### Minimum direct gaps of crystals of three elements

Here are 6 crystals of three elements. The columns show minimum direct gaps. These are calculated values. The method is r2SCANh, and the program is VASP. Before these calculations, the structures were relaxed. The method for that step was rev-vdW-DF2. One column is not computed: the mean atomic mass. It is taken from the formula.

\begin{tabular}{lrr}
\hline
crystal & mean atomic mass (u) & minimum direct gap (eV) \\
\hline
PbIBr (P3m1) & 138.00 & 3.285 \\
SnPbO3 (P4mm) & 74.78 & 3.501 \\
MnBiS3 (C2/m) & 72.02 & 1.199 \\
GeSb2Se4 (R3m) & 90.29 & 0.461 \\
Al2PN (P-6m2) & 24.74 & 1.890 \\
PbTiO3 (P4mm) & 60.61 & 3.381 \\
\hline
\end{tabular}

The top value of the minimum direct gap belongs to SnPbO3: 3.501 eV. The bottom value belongs to GeSb2Se4: 0.461 eV. The mean atomic mass and the minimum direct gap show no clear relation in this table. Averages help here. The 3 crystals that contain lead reach a mean minimum direct gap of 3.389 eV. The rest give a mean of 1.183 eV.